Crystals of space group Pmmm that contain gallium: lattice parameter c, shear modulus, minimum optical phonon frequency and bulk modulus

This entry collects the lattice parameter c, shear modulus, minimum optical phonon frequency and bulk modulus of 10 crystals of space group Pmmm that contain gallium. The values are results of MACE-MPA-0 calculations performed with MACE.

| crystal | c (Å) | shear modulus (GPa) | min. optical phonon at Γ (cm⁻¹) | bulk modulus (GPa) |
|---|---|---|---|---|
| BaSrGa4 | 7.630 | 26.83 | 65.93 | 36 |
| ScVGa2 | 5.671 | 49.89 | 92.86 | 91 |
| Ga2Co3Ag3 | 7.534 | 36.93 | 60.16 | 92 |
| Ga2Fe3Ag3 | 7.637 | 38.57 | 68.13 | 103 |
| ScNbGa2 | 5.813 | 56.91 | 79.75 | 114 |
| Ga2Ni3Ag3 | 7.754 | 38.32 | 66.83 | 116 |
| ScTaGa2 | 5.814 | 60.04 | 66.08 | 122 |
| Ti4AlGa3 | 7.983 | 70.95 | 104.55 | 123 |
| Ti4Al3Ga | 8.093 | 71.09 | 127.16 | 124 |
| Nb4AlGa3 | 8.335 | 45.75 | 38.72 | 173 |

A tendency is apparent: the bulk modulus is mostly higher in those crystals where the lattice parameter c is larger. The tendency does not hold for BaSrGa4 and ScNbGa2. With a lattice parameter c of 7.630 Å, BaSrGa4 lies above ScNbGa2 at 5.813 Å, yet the bulk modulus of BaSrGa4 is lower, with 36 GPa against 114 GPa. Ga2Fe3Ag3 and ScTaGa2 also run counter to the general trend: with 7.637 Å against 5.814 Å, Ga2Fe3Ag3 has the larger lattice parameter c, while its bulk modulus (103 GPa) is lower than that of ScTaGa2 (122 GPa).